For 12 point defects in crystals that contain platinum, the table gives the outward shift of the neighbours and density of states near the Fermi level. These are calculated values, obtained with PBE in the unnamed code.

```
crystal       crystal structure                                                                                                    defect  mean outward shift of neighbours (Å)  DOS within 0.4 eV of the Fermi level (states/eV per atom)
Pt8Si5Ge3                    Pm                                                      Ge vacancy (next to 2 Ge and 6 Pt), cell of 31 atoms                                 −0.03                                                        0.3
Ni3Pt5Si6Ge2                 Pm                                                                Ni vacancy (site 2 of 3), cell of 31 atoms                                 −0.05                                                        0.3
PtSb2                      Pa-3                                                                              Sb vacancy, cell of 23 atoms                                 −0.03                                                        0.3
Li2Ga4PtRh                 R-3m                                                                              Li vacancy, cell of 31 atoms                                 −0.12                                                        0.4
Co3PtSi3Ge                   R3                                                                       Co-on-Pt antisite, cell of 32 atoms                                 −0.07                                                        0.4
GaHg2PtPb2                 R-3m                                                                              Pb vacancy, cell of 23 atoms                                 −0.15                                                        0.4
Al5NiPt2Ru2                P4mm                                                Al vacancy (next to 6 Al, 4 Pt and 4 Ru), cell of 39 atoms                                 −0.03                                                        0.5
ScTaFe3Pt3                P-4m2  Fe-on-Pt antisite (next to 4 Fe, 4 Pt and 4 Sc), −1% biaxial strain in the (001) plane, cell of 32 atoms                                 −0.02                                                        0.7
TiPt8                    I4/mmm                                              Ti-on-Pt antisite (next to 11 Pt and 1 Ti), cell of 27 atoms                                 −0.04                                                        0.8
PtRu2                      Immm                                                                       Ru-on-Pt antisite, cell of 27 atoms                                 −0.04                                                        1.0
NiPt3                Cu3Au type                                                                       Pt-on-Ni antisite, cell of 32 atoms                                  0.04                                                        1.5
Pt                          fcc                                                                              Pt vacancy, cell of 26 atoms                                 −0.06                                                        1.5
```

Of all the crystals in the table, the Pt-on-Ni antisite in NiPt3 has the largest outward shift of the neighbours, 0.04 Å, and the Pb vacancy in GaHg2PtPb2 the smallest, −0.15 Å. We find no clear connection between the density of states near the Fermi level and the outward shift of the neighbours of these crystals. Averaged over the 3 crystals that contain nickel, the outward shift of the neighbours is −0.01 Å, compared with −0.06 Å for the remaining crystals.